Selenium vacancies in crystals that contain selenium: gap between filled and empty levels and defect formation energy

Below are gap between filled and empty levels and defect formation energy of 13 selenium vacancies in crystals that contain selenium. None of the values is measured. They were computed in SIESTA 5.4.2 with PBEsol.

\begin{tabular}{lrrrr}
\hline
crystal & crystal structure & defect & gap between filled and empty levels (eV) & defect formation energy (eV) \\
\hline
Na3SbSe4 & I-43m & Se vacancy, cell of 31 atoms & 0.831 & 0.39 \\
SrSe & I4/mmm & Se vacancy, +3\% biaxial strain in the (001) plane, cell of 31 atoms & 0.347 & 0.85 \\
WSe2 & – & Se vacancy, sheet, cell of 35 atoms & 1.281 & 2.00 \\
PtSe2 & – & Se vacancy, sheet, cell of 35 atoms & 0.691 & 2.18 \\
GaCd2AgSe4 & Pmn2\_1 & Se vacancy (site 2 of 3), cell of 31 atoms & 0.847 & 2.18 \\
SnPbSe2 & Cm & Se vacancy (site 4 of 6), cell of 23 atoms & 0.000 & 2.24 \\
CdPbSeS & R3m & Se vacancy, cell of 27 atoms & 0.418 & 2.25 \\
Cd6TeSe5 & R3 & Se vacancy (site 3 of 3), cell of 23 atoms & 1.109 & 2.69 \\
Ga2SeS & – & Se vacancy, sheet, cell of 31 atoms & 1.177 & 2.70 \\
MgCd3Te2Se2 & Pm & Se vacancy (next to 4 Cd), cell of 31 atoms & 1.244 & 2.95 \\
Zn2CdSeS2 & P3m1 & Se vacancy, cell of 23 atoms & 1.383 & 3.61 \\
Zn5HgSe6 & Pm & Se vacancy (site 3 of 6), cell of 23 atoms & 0.873 & 3.81 \\
La2SeO2 & P-3m1 & Se vacancy, cell of 29 atoms & 0.037 & 4.77 \\
\hline
\end{tabular}

The defect formation energy and the gap between filled and empty levels show no clear relation in this table.

Each defect is neutral. Its energy counts atoms as exchanged with the pure elements.